Below are the work function and density of states near the Fermi level of 9 sheets that contain sulfur. Each value comes from an LDA calculation carried out in PySCF. All structures had been relaxed with PBE+D3(BJ) before the properties were calculated with a different method.

| crystal | form | work function (eV) | DOS within 0.2 eV of the Fermi level (states/eV per atom) |
|---|---|---|---|
| Nb2CS2 | 2 layers | 5.793 | 0.281 |
| B2TeS2 | parallel, S over S | 3.804 | 0.313 |
| NbWSn2S8 | single layer | 6.296 | 0.379 |
| TaWS4 | 2 layers | 6.001 | 0.390 |
| HfNbS4 | 2 layers | 5.656 | 0.398 |
| TaMoS4 | 2 layers | 6.127 | 0.437 |
| TaS2 | parallel, S over a deeper S | 5.194 | 0.446 |
| ReMoS4 | 4 layers | 4.418 | 0.453 |
| NbS2 | turned 180°, S over S | 6.436 | 0.829 |

Knowing the work function of one of these crystals tells us little about its density of states near the Fermi level. A mean work function of 6.045 eV belongs to the 4 crystals that contain niobium, and one of 5.109 eV to all the others. Of the crystals in the table, NbS2 has the largest work function, at 6.436 eV, while B2TeS2 has the smallest, at 3.804 eV.